### Calculated density and mean nearest-neighbour distance for crystals of three elements

Below are density and mean nearest-neighbour distance for 11 crystals of three elements. They come from calculations with SevenNet-0, carried out in SevenNet 0.13.0. The mean atomic mass is fixed by the formula and is not an output of the calculations.

```json
[
  {"crystal": "SnPbTe2 (R-3m)", "density (g/cm³)": 7.074, "mean atomic mass (u)": 145.28, "mean nearest-neighbour distance (Å)": 3.2279},
  {"crystal": "TiNbMo2 (Imm2)", "density (g/cm³)": 8.355, "mean atomic mass (u)": 83.17, "mean nearest-neighbour distance (Å)": 2.7494},
  {"crystal": "Mo6PbS8 (R-3)", "density (g/cm³)": 5.988, "mean atomic mass (u)": 69.29, "mean nearest-neighbour distance (Å)": 2.4480},
  {"crystal": "YFe2Si2 (I4/mmm)", "density (g/cm³)": 5.684, "mean atomic mass (u)": 51.35, "mean nearest-neighbour distance (Å)": 2.4309},
  {"crystal": "Zn2SeS (Pmc2_1)", "density (g/cm³)": 4.582, "mean atomic mass (u)": 60.45, "mean nearest-neighbour distance (Å)": 2.3958},
  {"crystal": "YCu3S3 (R-3)", "density (g/cm³)": 5.051, "mean atomic mass (u)": 53.67, "mean nearest-neighbour distance (Å)": 2.3752},
  {"crystal": "YAuO2 (R-3m)", "density (g/cm³)": 7.726, "mean atomic mass (u)": 79.47, "mean nearest-neighbour distance (Å)": 2.1105},
  {"crystal": "YVO3 (P6_3/mmc)", "density (g/cm³)": 4.714, "mean atomic mass (u)": 37.57, "mean nearest-neighbour distance (Å)": 2.0711},
  {"crystal": "GaInO3 (P6_3/mmc)", "density (g/cm³)": 6.446, "mean atomic mass (u)": 46.51, "mean nearest-neighbour distance (Å)": 2.0170},
  {"crystal": "Al6PN5 (P3m1)", "density (g/cm³)": 3.076, "mean atomic mass (u)": 21.91, "mean nearest-neighbour distance (Å)": 1.9364},
  {"crystal": "WTeO6 (P4/mmm)", "density (g/cm³)": 5.967, "mean atomic mass (u)": 50.93, "mean nearest-neighbour distance (Å)": 1.9167}
]
```

There is a tendency for mean atomic mass and density to go up together, with some exceptions. The tendency does not hold for Zn2SeS and GaInO3. Although Zn2SeS has the higher mean atomic mass, 60.45 u compared with 46.51 u, its density of 4.582 g/cm³ is lower than the 6.446 g/cm³ of GaInO3. Density is mean atomic mass divided by volume per atom. The atoms of Zn2SeS are heavier than those of GaInO3, but they also occupy 21.91 Å³ each compared with 11.98 Å³. The larger volume per atom is therefore what makes Zn2SeS the less dense crystal. TiNbMo2 has the highest density here, at 8.355 g/cm³, and Al6PN5 the lowest, at 3.076 g/cm³.